For 9 films with (11-20) faces, the mean nearest-neighbour distance and surface energy given below were calculated with MACE-MPA-0 in MACE.

| crystal | crystal structure | film | mean nearest-neighbour distance (Å) | surface energy (J/m²) |
|---|---|---|---|---|
| Co2Cu(11-20) | CdI2 type | 3.7 Å | 2.3910 | 2.23 |
| NiAuSn2(11-20) | P-3m1 | 6.3 Å | 2.6209 | 0.79 |
| HfTaC2(11-20) | R-3m | 9.6 Å | 2.1696 | 3.01 |
| Al2AsP(11-20) | R3m | 6.0 Å | 2.3533 | 0.71 |
| LaLuCO(11-20) | R3m | 5.3 Å | 2.2808 | 1.43 |
| AlGaO3(11-20) | R3c | 9.9 Å | 1.8632 | 1.57 |
| MnFeTe2(11-20) | P-3m1 | 6.2 Å | 2.6092 | 0.47 |
| In2CO(11-20) | R3m | 7.4 Å | 2.1366 | 0.87 |
| GePb3C2(11-20) | P3m1 | 5.9 Å | 2.1666 | -0.26 |

Between the surface energy and the mean nearest-neighbour distance of these crystals there is no clear connection. The surface energy ranges from -0.26 J/m² for GePb3C2(11-20) to 3.01 J/m² for HfTaC2(11-20).